## Summary of formation energy, mean nearest-neighbour distance and density across crystals that contain tungsten

I've put the formation energy, mean nearest-neighbour distance and density of 8 crystals that contain tungsten into the table below. The figures come from r2SCAN calculations run in the unnamed plane-wave code. The mean atomic masses come straight from the chemical formulae rather than from the calculations.

| crystal | formation energy (eV/atom) | mean atomic mass (u) | mean nearest-neighbour distance (Å) | density (g/cm³) |
|---|---|---|---|---|
| WMoSi2C4 (P3m1) | 0.127 | 48 | 1.9213 | 6.9 |
| WMo5 (P2/m) | 0.002 | 111 | 2.7296 | 11.7 |
| CrAlWC (P6_3mc) | -0.055 | 69 | 2.1751 | 9.4 |
| WMoSi4 (C2/m) | -0.392 | 65 | 2.5878 | 8.1 |
| HfAlWC (P-6m2) | -0.414 | 100 | 2.3443 | 11.4 |
| WMo7N8 (P3m1) | -0.487 | 60 | 2.1398 | 10.0 |
| Cs2WBr6 (Fm-3m) | -1.352 | 103 | 2.8194 | 4.9 |
| W2MoO9 (P-3m1) | -2.162 | 51 | 1.8962 | 6.2 |

In most cases a higher mean atomic mass goes with a larger mean nearest-neighbour distance, although there are exceptions. The trend breaks down for WMo5 and Cs2WBr6. Although WMo5 has the higher mean atomic mass of the two (111 u and 103 u), its mean nearest-neighbour distance is smaller than that of Cs2WBr6 (2.7296 Å and 2.8194 Å). Cs2WBr6 has the largest mean nearest-neighbour distance in the table, at 2.8194 Å, and W2MoO9 the smallest, at 1.8962 Å.